## Bulk modulus, longitudinal speed of sound, estimated Vickers hardness and Debye temperature across crystals of space group Imm2

This table brings together 14 crystals of space group Imm2 and reports their bulk modulus, longitudinal speed of sound, estimated Vickers hardness and Debye temperature, which we compute with PET-MAD-S 1.6+D3(BJ) in UPET.

```
crystal,bulk modulus (GPa),longitudinal speed of sound (km/s),estimated Vickers hardness (GPa),elastic Debye temperature (K)
AlGaIn6Sb6P2,50.33,3.9,3,220.15
Al2GaIn2Sb5,48.06,3.9,4,228.53
In3SbAsP,55.64,4.0,4,231.98
Ga2InSb3,47.47,3.8,4,226.79
In5As3P2,61.06,4.2,4,246.32
GaIn4As5,58.35,4.1,4,246.63
In3AsP2,63.66,4.4,4,261.72
AlGa2Sb2As,57.70,4.5,5,285.76
Al2Ga3Sb3As2,57.50,4.5,5,290.60
Al4BSb5,60.16,4.8,5,306.97
Al3SbAsP,66.06,5.7,6,369.06
Al5SbAs3P,67.86,5.7,6,374.36
Ga3SbAsP,64.57,4.8,6,322.43
Al5As3P2,73.93,6.4,7,433.86
```

On the whole, the longitudinal speed of sound grows with the bulk modulus: where the bulk modulus is higher, the longitudinal speed of sound is mostly higher too. One exception involves In5As3P2 and AlGa2Sb2As. Although In5As3P2 has the higher bulk modulus, with 61.06 GPa against 57.70 GPa, its longitudinal speed of sound of 4.2 km/s is lower than that of AlGa2Sb2As, 4.5 km/s. Averaged over the 10 crystals that contain arsenic, the bulk modulus comes to 62.63 GPa, compared with 51.50 GPa for the rest.